**Minimum direct gaps of crystals that contain sulfur**

The table below collects the minimum direct gaps for 13 crystals that contain sulfur, computed with PBEsol+D3(BJ) in GPAW. These calculations start from structures relaxed earlier with another method, namely PBE+D3(BJ). The mean atomic mass column isn't a calculated result, since it simply follows from the formula.

```
crystal	mean atomic mass (u)	minimum direct gap (eV)
In4Se3S (Pm)	91.0	0.287
Cd2SbPS6 (Cm)	57.0	1.387
Bi2SeS2 (Pm)	112.2	0.448
GaInSeS (R3m)	73.9	0.679
AlS (P6_3mc)	29.5	2.325
Sn2SeS3 (Cm)	68.8	1.120
SiS2 (P2_1/c)	30.7	2.989
Al4Se3S (P3m1)	47.1	2.119
GaS (R-3m)	50.9	1.412
Al2S3 (P-3m1)	30.0	1.748
Sn3SeS5 (P3m1)	66.2	1.118
Sn3SeS5 (Cm)	66.2	0.987
BiSbTe2S (R3m)	123.6	0.384
```

Nothing in the table has a minimum direct gap above that of SiS2, 2.989 eV, or below that of In4Se3S, 0.287 eV. There's a trend here: go to a larger minimum direct gap and the mean atomic mass tends to be lower. Not every pair fits. With 1.120 eV, Sn2SeS3 has a larger minimum direct gap than Sn3SeS5 (Cm) (0.987 eV), and still its mean atomic mass of 68.8 u is higher than that of Sn3SeS5 (Cm), 66.2 u.